### Calculated density of states near the Fermi level and defect formation energy of point defects in crystals that contain aluminium

Calculated values of density of states near the Fermi level and defect formation energy are tabulated for 9 point defects in crystals that contain aluminium. The method is PBEsol and the unnamed program.

| crystal | crystal structure | defect | DOS within 0.4 eV of the Fermi level (states/eV per atom) | defect formation energy (eV) |
|---|---|---|---|---|
| La6MgAl | P4/mmm | La vacancy (next to 2 Al, 8 La and 2 Mg), cell of 31 atoms | 1.321 | 1.4 |
| Y2AlGaNi8 | Cmmm | C interstitial, cell of 37 atoms | 0.647 | 1.7 |
| NbAlCo2 | Heusler | Nb-on-Co antisite, cell of 32 atoms | 0.646 | 1.9 |
| Al2CoNi | P2_1 | Al-on-Ni antisite, cell of 32 atoms | 0.623 | 0.7 |
| Al4CoIr2 | R-3m | Ir-on-Al antisite (13-fold site), cell of 28 atoms | 0.594 | 2.3 |
| AlCo | CsCl type | Al vacancy, cell of 31 atoms | 0.411 | 3.4 |
| Al8Mo3 | C2/m | Al vacancy (site 1 of 4), cell of 32 atoms | 0.368 | 2.5 |
| Al3Rh2Ru | P4/mmm | B interstitial, cell of 25 atoms | 0.253 | 2.1 |
| TaNbAl6 | Cmmm | Nb vacancy, −0.75% biaxial strain in the (010) plane, cell of 31 atoms | 0.249 | 2.5 |

The defect formation energy tends to fall as the density of states near the Fermi level rises. The tendency does not hold for the C interstitial in Y2AlGaNi8 and the Al-on-Ni antisite in Al2CoNi. Although the C interstitial in Y2AlGaNi8 has the higher density of states near the Fermi level of the two (0.647 states/eV per atom, 0.623 states/eV per atom), its defect formation energy of 1.7 eV is higher than the 0.7 eV of the Al-on-Ni antisite in Al2CoNi. The tendency also fails for the Al vacancy in AlCo and the B interstitial in Al3Rh2Ru. Although the Al vacancy in AlCo has the higher density of states near the Fermi level of the two (0.411 states/eV per atom, against 0.253 states/eV per atom for the B interstitial in Al3Rh2Ru), its defect formation energy is higher: 3.4 eV as opposed to 2.1 eV. The extremes of defect formation energy are the Al vacancy in AlCo with 3.4 eV and the Al-on-Ni antisite in Al2CoNi with 0.7 eV. The defects are neutral, and their energies are for atoms exchanged with the pure elements.